Maximum shift of a host atom and outward shift of the neighbours for a set of point defects in crystals that contain platinum

The table below lists the maximum shift of a host atom and outward shift of the neighbours of 10 point defects in crystals that contain platinum. I calculate all values with PET-OMat-S in UPET.

```
crystal   crystal structure                                                 defect  max. shift of a host atom (Å)  mean outward shift of neighbours (Å)
In4AuPt                R-3m                           Au vacancy, cell of 23 atoms                          0.151                                 -0.11
Pt2Ru                  Immm                           Pt vacancy, cell of 26 atoms                          0.132                                 -0.07
TiPt8                I4/mmm  Pt vacancy (next to 10 Pt and 2 Ti), cell of 26 atoms                          0.112                                 -0.06
NbPt2Si3             Pmc2_1   Si vacancy (next to 4 Nb and 2 Pt), cell of 23 atoms                          0.157                                 -0.04
MnFeNiPt               P4mm                           Ni vacancy, cell of 31 atoms                          0.107                                 -0.02
Ni2Pt             CdI2 type                           Ni vacancy, cell of 26 atoms                          0.045                                 -0.02
PtSi                   Pnma                    Si-on-Pt antisite, cell of 32 atoms                          0.241                                  0.02
Cu5Pt                  Cmmm      Pt-on-Cu antisite (site 3 of 3), cell of 36 atoms                          0.072                                  0.04
FeNiPt2              P4/mmm                    Pt-on-Fe antisite, cell of 32 atoms                          0.062                                  0.05
PdPtTe2               P-3m1                    Te-on-Pt antisite, cell of 36 atoms                          0.232                                  0.16
```

Here the maximum shift of a host atom and the outward shift of the neighbours seem unrelated, at least in any way the table makes clear. The Te-on-Pt antisite in PdPtTe2 has the largest outward shift of the neighbours in the table, 0.16 Å, and the Au vacancy in In4AuPt the smallest, -0.11 Å.